Formation energy, transverse speed of sound and shear modulus across crystals of space group P4/mmm that contain oxygen, as calculated

Using MACE-MPA-0 as implemented in MACE, we computed the formation energy, transverse speed of sound and shear modulus of 16 crystals of space group P4/mmm that contain oxygen, and the table shows them side by side.

| crystal | formation energy (eV/atom) | transverse speed of sound (km/s) | shear modulus (GPa) |
|---|---|---|---|
| BaHf2SnO6 | -3.06 | 3.1 | 77.3 |
| TiPbSO2 | -1.82 | 3.0 | 60.1 |
| LiLaSn2O6 | -2.19 | 3.5 | 72.3 |
| KLaZr2O6 | -3.30 | 3.9 | 79.3 |
| Lu2ScAlO6 | -3.14 | 3.7 | 106.0 |
| LaYGa2O6 | -2.68 | 3.8 | 93.7 |
| LiHgO | -0.92 | 1.8 | 30.4 |
| YTiAl2O6 | -2.86 | 4.7 | 105.8 |
| LaTiSO2 | -2.66 | 3.1 | 53.1 |
| BaSr2PbO | -1.46 | 2.2 | 28.2 |
| Sr2HfNbO6 | -3.19 | 3.6 | 82.5 |
| Ba2Zr3PbO9 | -3.10 | 3.5 | 79.5 |
| Ba2ZrTiO6 | -3.29 | 3.9 | 91.3 |
| HfSnPb2O6 | -2.11 | 2.9 | 79.3 |
| SrCa2PbO | -1.57 | 2.7 | 36.6 |
| Ba2TaSbO6 | -2.62 | 2.8 | 54.4 |

In most rows, transverse speed of sound and formation energy pull in opposite directions: a higher transverse speed of sound usually comes with a lower formation energy. One pair that goes against it is YTiAl2O6 and Sr2HfNbO6. Although YTiAl2O6 has the higher transverse speed of sound, 4.7 km/s compared with 3.6 km/s, its formation energy of -2.86 eV/atom is higher than the -3.19 eV/atom of Sr2HfNbO6. Comparing LaYGa2O6 with Ba2Zr3PbO9 gives one more exception. The higher transverse speed of sound belongs to LaYGa2O6, at 3.8 km/s against 3.5 km/s, but its formation energy of -2.68 eV/atom is still higher than the -3.10 eV/atom of Ba2Zr3PbO9. The 3 crystals that contain zirconium have a mean formation energy of -3.23 eV/atom, against -2.33 eV/atom for the rest. The highest formation energy in the table belongs to LiHgO, at -0.92 eV/atom, and the lowest formation energy to KLaZr2O6, at -3.30 eV/atom.